### Table of volume per atom and formation energy for crystals of three elements

The following table contains calculated values: the volume per atom and formation energy of 9 crystals of three elements, obtained with PBE in VASP 6.6.1.

| crystal | structure | volume per atom (Å³) | formation energy (eV/atom) |
|---|---|---|---|
| In4NiCu | I422 | 19.63 | -0.054 |
| Er2CoGe2 | C2/m | 19.34 | -0.755 |
| Ti13Ta9Ni8 | R3m | 16.01 | -0.071 |
| NdGa7Fe5 | Imm2 | 14.92 | -0.275 |
| Al13Co4Si4 | F-43m | 14.85 | -0.223 |
| Ti2MnCo3 | Pmma | 12.79 | -0.299 |
| ZrTa3C4 | Pmmm | 11.61 | -0.731 |
| MgAl2N2 | R-3m | 11.47 | -0.943 |
| Ge3SnO8 | Immm | 10.48 | -1.583 |

A tendency can be seen in the table: a larger volume per atom mostly comes with a higher formation energy. An exception is Er2CoGe2. Its volume per atom of 19.34 Å³ exceeds the 14.85 Å³ of Al13Co4Si4, but its formation energy, -0.755 eV/atom, is lower than that of Al13Co4Si4, -0.223 eV/atom.